### Computed density and mean nearest-neighbour distance of selected crystals that contain phosphorus

For 8 crystals that contain phosphorus, the density and mean nearest-neighbour distance were calculated with vdW-DF-cx using VASP, and the results are collected in the table below. The mean atomic mass is not a result of the calculations. It follows directly from the chemical formula.

```
crystal,density (g/cm³),mean atomic mass (u),mean nearest-neighbour distance (Å)
AlP (wurtzite),2.337,29.0,2.37
AlGaBP3 (P3m1),3.176,33.4,2.17
AlGaTlP3 (P3m1),4.840,65.7,2.40
Mg2PbP2 (P-4m2),4.848,63.6,2.71
GaIn2Sb2P (I-4m2),5.355,95.6,2.63
Li2PbBiP (P4mm),6.287,92.2,2.69
LaPd2P2 (I4/mmm),7.959,82.7,2.53
LaPd2AsP (I4mm),8.323,91.5,2.57
```

- Crystals with a higher density tend to have a higher mean atomic mass as well, although the trend is not perfect.
- The trend does not hold everywhere. Compare LaPd2P2 and GaIn2Sb2P, with a density of 7.959 g/cm³ and 5.355 g/cm³ respectively. Although LaPd2P2 has the higher density, its mean atomic mass of 82.7 u is lower than the 95.6 u found for GaIn2Sb2P.
- Density is the mean atomic mass divided by the volume per atom. For GaIn2Sb2P the mean atomic mass is higher than for LaPd2P2, but the volume per atom is larger as well (29.659 Å³ against 17.261 Å³), and this is enough to make GaIn2Sb2P the less dense of the two.
- At the top of the range for density is LaPd2AsP, with 8.323 g/cm³. At the bottom is AlP, with 2.337 g/cm³.

Some of the crystals considered here are hypothetical, and calculations of this sort do not reveal which of them could be made.